The table lists density and volume per atom for 7 crystals that contain silver. All values were calculated with PET-OMat-S in UPET 0.3.1.

| crystal | density (g/cm³) | volume per atom (Å³) |
|---|---|---|
| Ga3Ag3Sn2 (Pmm2) | 7.683 | 20.8 |
| GdAg2Si2 (I4/mmm) | 7.568 | 18.8 |
| TaAg (CsCl type) | 13.434 | 17.9 |
| AlAg (I4_1/amd) | 6.612 | 16.9 |
| CuAg (P4/nmm) | 9.610 | 14.8 |
| AlCoCu4Ag2 (Pmm2) | 8.460 | 13.6 |
| AlGaAg2O4 (P-6m2) | 6.554 | 11.9 |

No crystal in the table exceeds TaAg in density, at 13.434 g/cm³. None falls below AlGaAg2O4, at 6.554 g/cm³. In this table the density neither rises nor falls with the volume per atom in any clear way. Divide the mean atomic mass by the volume per atom to get the density. For u and Å³, the factor 1.6605 converts the result to g/cm³. Averaged over the 3 crystals that contain aluminium, the density is 7.209 g/cm³. Over all other crystals it is 9.574 g/cm³.